**Results for crystals of space group Pnma that contain germanium: formation energy, density and volume per atom**

This page collects calculated formation energy, density and volume per atom for 6 crystals of space group Pnma that contain germanium. The calculations used PET-OMat-S as implemented in UPET.

| crystal | formation energy (eV/atom) | density (g/cm³) | volume per atom (Å³) |
|---|---|---|---|
| CoGe | -0.21 | 8.21 | 13.3 |
| NiGe | -0.29 | 7.99 | 13.6 |
| Pt2Ge3 | -0.41 | 11.10 | 18.2 |
| NbIrGe | -0.51 | 12.44 | 15.9 |
| ZrGe | -0.81 | 7.13 | 19.1 |
| CsGeBr3 | -1.23 | 4.06 | 36.4 |

Across the table the volume per atom ranges from 13.3 Å³ for CoGe to 36.4 Å³ for CsGeBr3. The formation energy mostly runs against the volume per atom. A crystal whose volume per atom is larger usually has a lower formation energy. Pt2Ge3 and NbIrGe break the pattern. Pt2Ge3 has the larger volume per atom, 18.2 Å³ to 15.9 Å³, but its formation energy is higher, -0.41 eV/atom to -0.51 eV/atom.